# Results for crystals of four elements, minimum direct gaps

What follows is a table of minimum direct gaps for 19 crystals of four elements, computed with WC in Elk 10.4.9. For the structures themselves, a prior relaxation with PBEsol was used. The column for mean atomic mass doesn't depend on the calculations at all, only on the formula.

```
crystal             mean atomic mass (u)  minimum direct gap (eV)
Cs2NaYBr6 (Fm-3m)                     86                      4.2
Sr2H2BrCl (P4mm)                      49                      3.7
BaZr2SnO6 (Amm2)                      53                      3.4
Ba2TiSnO6 (Fm-3m)                     54                      2.9
BaSrTi2O6 (Imm2)                      42                      2.0
YScAlN3 (P3m1)                        34                      1.4
AlBSbP (P3m1)                         48                      1.1
Al2GaInP4 (P3m1)                      45                      1.0
AlInAsP (Pmm2)                        62                      1.0
MgZnCdTe3 (P3m1)                      97                      0.9
BaCaLi2As2 (P-3m1)                    57                      0.9
MgZnTl2H6 (Fm-3m)                     50                      0.8
Zn2CdHgS4 (Cm)                        72                      0.8
LaSc2S4I (P4/mmm)                     60                      0.7
BaCaLi2Sb2 (P-3m1)                    72                      0.7
ZrHfSe2O2 (Pmm2)                      77                      0.6
Al4SbAsP2 (Pmm2)                      46                      0.6
Na2Li2TeO (R-3m)                      34                      0.6
AlIn2SbP2 (Imm2)                      73                      0.3
```

For AlIn2SbP2 the minimum direct gap is 0.3 eV, the smallest in the set, whereas Cs2NaYBr6 reaches 4.2 eV, the largest. There's no obvious connection between mean atomic mass and minimum direct gap in these numbers.